For 13 crystals of space group P4mm that contain bismuth we calculated the density and lattice parameter a with PBEsol, using GPAW, and the results are collected in the following table. The mean atomic mass simply follows from each formula and does not come from the calculations.

| crystal | density (g/cm³) | a (Å) | mean atomic mass (u) |
|---|---|---|---|
| CsRbAgBiBr6 | 4.69 | 5.61 | 101 |
| NaPb2BiO6 | 7.82 | 5.52 | 74 |
| TaBi2SbO10 | 5.08 | 5.44 | 63 |
| NaTi2BiO6 | 5.75 | 5.41 | 42 |
| Li4Fe4BiAs3 | 6.27 | 5.40 | 57 |
| K2Ca2BiAs | 3.39 | 5.19 | 74 |
| LiGa3Tl3Bi | 9.20 | 4.88 | 130 |
| LuYAu2Bi4 | 12.41 | 4.62 | 187 |
| CaMn2AlBi4 | 8.52 | 4.41 | 127 |
| LiBiSe2 | 6.38 | 4.09 | 93 |
| AgBiO2 | 9.68 | 4.03 | 87 |
| Cu4BiAs | 9.56 | 3.92 | 90 |
| CoBiO3 | 9.35 | 3.69 | 63 |

The lattice parameter a spans from 3.69 Å for CoBiO3 to 5.61 Å for CsRbAgBiBr6. On the whole, the lattice parameter a goes down as the density goes up: where the density is higher, the lattice parameter a tends to be smaller. Not every pair fits. NaPb2BiO6 has a density of 7.82 g/cm³ and K2Ca2BiAs one of 3.39 g/cm³, so the density of NaPb2BiO6 is higher, but the lattice parameter a of NaPb2BiO6 is larger: 5.52 Å, compared with 5.19 Å for K2Ca2BiAs. LiGa3Tl3Bi (9.20 g/cm³) and CoBiO3 (9.35 g/cm³) match closely in density. In lattice parameter a they are clearly apart, with 4.88 Å and 3.69 Å.